# Mean nearest-neighbour distance and density of states near the Fermi level across films with (010) faces that contain silicon

The table below lists mean nearest-neighbour distance and density of states near the Fermi level for 6 films with (010) faces that contain silicon. All values are calculated, using PBE in the unnamed plane-wave code.

```
crystal          crystal structure                    film  mean nearest-neighbour distance (Å)  DOS within 0.2 eV of the Fermi level (states/eV per atom)
Si3Ge4Sn2C(010)               Imm2                   7.9 Å                                2.343                                                       0.36
Pt2SiGe(010)                Pmc2_1                  18.3 Å                                2.429                                                       0.39
TiSi(010)                        –  7 Å, Si at the surface                                2.456                                                       0.69
WSiGe(010)                    Pmmn                  16.1 Å                                2.624                                                       0.56
ZrTiSi2(010)                     –  8 Å, Zr at the surface                                2.648                                                       0.63
Ba3Al2Si2(010)                Immm                  12.8 Å                                2.925                                                       0.67
```

Mean nearest-neighbour distance and density of states near the Fermi level tend to go together. Where the mean nearest-neighbour distance is larger, the density of states near the Fermi level is usually higher too. Compare ZrTiSi2(010) with TiSi(010). ZrTiSi2(010) has a larger mean nearest-neighbour distance (2.648 Å against 2.456 Å). Its density of states near the Fermi level, though, is lower: 0.63 states/eV per atom against 0.69 states/eV per atom. Si3Ge4Sn2C(010) has the smallest mean nearest-neighbour distance here, 2.343 Å. At the other end is Ba3Al2Si2(010), with 2.925 Å.